This file covers 13 crystals that contain lithium. Their density, volume per atom and band gap are results of calculations with HSE06 in VASP 6.6.1, not measured values.

| crystal | density (g/cm³) | volume per atom (Å³) | band gap (eV) |
|---|---|---|---|
| Li2TiN2 (P-3m1) | 3.45 | 8.641 | 1.927 |
| Li3PO4 (I-42m) | 2.50 | 9.595 | 7.996 |
| Li3VO4 (I-42m) | 2.67 | 10.552 | 5.832 |
| Li6PClO5 (F-43m) | 2.26 | 10.651 | 7.322 |
| Li2AlPt (F-43m) | 7.23 | 13.550 | 0.000 |
| Li3Sb (Fm-3m) | 3.43 | 17.277 | 1.198 |
| LiYbRhSb (F-43m) | 9.50 | 17.686 | 0.000 |
| LiLaO2 (P6_3/mmc) | 4.17 | 17.698 | 4.557 |
| LiYRhSb (F-43m) | 7.45 | 17.870 | 1.085 |
| LiTaS3 (R3c) | 4.97 | 18.992 | 1.655 |
| LiAlS2 (I-42d) | 2.06 | 19.729 | 4.602 |
| LiGaS2 (I-42d) | 2.92 | 19.993 | 4.234 |
| Li2Mg2BiAs (P-4m2) | 4.27 | 22.452 | 1.104 |

The band gap and the density broadly move in opposite directions: where the band gap is larger, the density is usually lower. One case that departs from this is Li3PO4, whose band gap of 7.996 eV exceeds the 4.602 eV of LiAlS2, while its density of 2.50 g/cm³ is higher than the 2.06 g/cm³ of LiAlS2.